Calculated Poisson's ratio, density and elastic constant C11 for crystals of space group P-6

Calculated with PET-OMat-S in UPET: Poisson's ratio, density and elastic constant C11 for 14 crystals of space group P-6.

| crystal | Poisson's ratio | density (g/cm³) | C11 (GPa) |
|---|---|---|---|
| Ti3Si3N8 | 0.35 | 3.27 | 255 |
| Ni6SiGe2 | 0.34 | 8.30 | 285 |
| CaMgGeSe3 | 0.33 | 3.94 | 67 |
| Ta3V2CrC6 | 0.33 | 9.77 | 364 |
| Ta3Co3SiGe2 | 0.32 | 11.80 | 302 |
| Zr3Co3SiGe2 | 0.30 | 7.50 | 228 |
| ZrCrN2 | 0.29 | 6.50 | 335 |
| TiMoN2 | 0.29 | 6.73 | 436 |
| Ti3Co3Si2Ge | 0.28 | 6.27 | 277 |
| TaNb2V3N6 | 0.28 | 7.83 | 471 |
| ZrHf2W3N6 | 0.28 | 12.67 | 447 |
| Ca3Ag3BiP2 | 0.27 | 5.86 | 93 |
| Ba3Sr3V2N6 | 0.26 | 4.44 | 39 |
| HfTi5O6 | 0.23 | 6.54 | 375 |

Of all entries, ZrHf2W3N6 has the highest density, 12.67 g/cm³, and Ti3Si3N8 the lowest density, 3.27 g/cm³. A higher elastic constant C11 generally goes with a higher density here, though not in every case. Compare TiMoN2 and Ta3Co3SiGe2. TiMoN2 has a higher elastic constant C11 (436 GPa vs 302 GPa), but its density is lower: 6.73 g/cm³ vs 11.80 g/cm³. Crystals that contain tantalum (3 of them) average 9.80 g/cm³ in density. The others average 6.55 g/cm³.